I ran PBE+U calculations in VASP 6.6.1 for 19 crystals that contain gadolinium, and the table gives their formation energy and maximum atomic spin moment. The mean atomic mass is fixed by the formula of each crystal, so it is not an output of the calculations.

```
crystal      structure  formation energy (eV/atom)  max. spin moment of an atom (μB)  mean atomic mass (u)
Gd13Mg7Co4         R3m                      −0.106                              7.14                   102
Gd2Y2Fe3C6        R-3m                       0.489                              7.05                    56
GdAl3Pd           Cmmm                      −0.509                              6.95                    69
GdFe6SiGe5        Cmcm                      −0.286                              6.95                    68
GdIn4Pd         P2_1/m                      −0.443                              6.95                   120
GdGaIn5Pt3        Pmmn                      −0.510                              6.94                   139
GdIn6Ni3          Pmmn                      −0.263                              6.94                   102
Gd2Al12Pt       P4/nbm                      −0.373                              6.93                    56
Gd3Ni6Ge2        Im-3m                      −0.523                              6.92                    88
GdNi4C          P6/mmm                      −0.229                              6.92                    67
GdNb2CuPd8      I4/mmm                      −0.453                              6.91                   105
Gd2Mg2AlSi4       Cmce                      −0.326                              6.91                    56
Gd2Cu6As2P3     I4/mmm                      −0.481                              6.91                    72
GdPd2Rh3        P6_322                      −0.277                              6.89                   113
Sr3GdMn4O12         Pm                      −2.605                              6.86                    42
Rb2GdAgCl6       Fm-3m                      −2.197                              6.85                    65
Gd2AgRuO6       P2_1/c                      −2.478                              6.84                    62
Gd2Ge2O7         Fd-3m                      −2.975                              6.84                    52
GdTi3F15           R3m                      −3.807                              6.83                    31
```

Of the crystals in the table, Gd13Mg7Co4 has the largest maximum atomic spin moment, at 7.14 μB, and GdTi3F15 has the smallest maximum atomic spin moment, at 6.83 μB. Crystals with a larger maximum atomic spin moment mostly have a higher formation energy as well. The tendency does not hold for GdGaIn5Pt3 and GdPd2Rh3. With 6.94 μB against 6.89 μB, GdGaIn5Pt3 has the larger maximum atomic spin moment, but its formation energy, −0.510 eV/atom, is lower than that of GdPd2Rh3, −0.277 eV/atom. Another exception concerns GdAl3Pd and GdNi4C: GdAl3Pd has the larger maximum atomic spin moment (6.95 μB against 6.92 μB), yet its formation energy of −0.509 eV/atom is lower than the −0.229 eV/atom of GdNi4C. The 3 crystals that contain oxygen have a mean maximum atomic spin moment of 6.85 μB, the others a mean of 6.94 μB.